# Crystals that contain ruthenium: volume per atom and degree of spin polarisation near the Fermi level

For 6 crystals that contain ruthenium the calculated volume per atom and degree of spin polarisation near the Fermi level are given below. The calculations used vdW-DF-cx and were run in VASP 6.6.1. The mean atomic masses were worked out from the formulas alone.

```
crystal           volume per atom (Å³)  degree of spin polarisation (%)  mean atomic mass (u)
MnCoRuSi (F-43m)                11.802                             98.2                    61
TaMnAlRu (F-43m)                13.834                             76.0                    91
MnNiPtRu (Pmmm)                 12.737                             31.8                   102
CoRu (Cmmm)                     12.402                             21.4                    80
CoNiPtRu (Pmmm)                 12.423                             11.7                   103
NiPtRhRu (Pmmm)                 13.238                              6.1                   114
```

MnCoRuSi has the highest degree of spin polarisation near the Fermi level here, at 98.2 %, and NiPtRhRu the lowest, at 6.1 %. There is a tendency for the mean atomic mass to go down as the degree of spin polarisation near the Fermi level goes up, with some exceptions.

Compare TaMnAlRu and CoRu: degree of spin polarisation near the Fermi level 76.0 % and 21.4 %, mean atomic mass 91 u and 80 u. Here the crystal with the higher degree of spin polarisation near the Fermi level has the higher mean atomic mass, against the trend. Among the 3 crystals that contain manganese, the mean degree of spin polarisation near the Fermi level is 68.7 %, compared with 13.1 % for the remaining ones.